Films that contain magnesium compared by band gap and ionisation energy

Below are band gap and ionisation energy for 8 films that contain magnesium. All numbers come from HSE06@PBE calculations run in GPAW 26.7.0. All calculations start from structures relaxed with PBEsol.

\begin{tabular}{lrrrr}
\hline
crystal & crystal structure & film & band gap (eV) & ionisation energy (eV) \\
\hline
MgF2(100) & rutile & 4.6 Å & 8.671 & 11.263 \\
MgTa2O6(001) & P4\_2/mnm & 4.6 Å & 3.660 & 8.711 \\
MgZn2CdS4(11-20) & P3m1 & 3.9 Å & 3.986 & 7.082 \\
MgZnHgS3(11-20) & P3m1 & 4.0 Å & 3.852 & 7.078 \\
MgSiP2(010) & Pna2\_1 & 4.0 Å & 2.406 & 6.414 \\
MgZnTe2(11-20) & P3m1 & 11.0 Å & 2.911 & 5.990 \\
MgCd2Te3(010) & Imm2 & 6.9 Å & 2.496 & 5.980 \\
Mg2AsI(11-20) & P3m1 & 4.1 Å & 2.104 & 5.509 \\
\hline
\end{tabular}

Of all entries, MgF2(100) has the largest band gap (8.671 eV) and Mg2AsI(11-20) the smallest (2.104 eV). Crystals with a larger band gap mostly have a higher ionisation energy as well, though not in every case. Not every pair fits. MgZn2CdS4(11-20) has 3.986 eV for the band gap and MgTa2O6(001) has 3.660 eV, but the ionisation energy of MgZn2CdS4(11-20) (7.082 eV) is lower than that of MgTa2O6(001) (8.711 eV).